Calculations with LDA in VASP supply the electron affinity and band gap of 10 sheets that contain chlorine, which the following table sets side by side. A prior relaxation with PBE+D3(BJ) fixes the crystal structures used here.

| crystal | form | electron affinity (eV) | band gap (eV) |
|---|---|---|---|
| NaNbCl6 | 2 layers | 5.6 | 2.16 |
| LuYCl6 | 4 layers | 3.8 | 4.56 |
| CuTe2Cl | 2 layers | 4.7 | 0.61 |
| MgCdCl4 | single layer | 4.0 | 4.11 |
| AlAgCl4 | 2 layers | 3.8 | 2.85 |
| Re3Se4Cl | 2 layers | 5.4 | 1.03 |
| CdCl2 | single layer | 4.5 | 3.70 |
| NaBiCl4 | single layer | 5.1 | 2.67 |
| CdBiClO2 | 2 layers | 4.4 | 2.90 |
| In2NCl | 2 layers | 5.1 | 0.96 |

Sort the crystals by band gap, and their electron affinities mostly run the other way. Compare NaNbCl6 with CuTe2Cl. The band gap is larger for NaNbCl6, 2.16 eV against 0.61 eV, and still the electron affinity of NaNbCl6 is larger: 5.6 eV against 4.7 eV.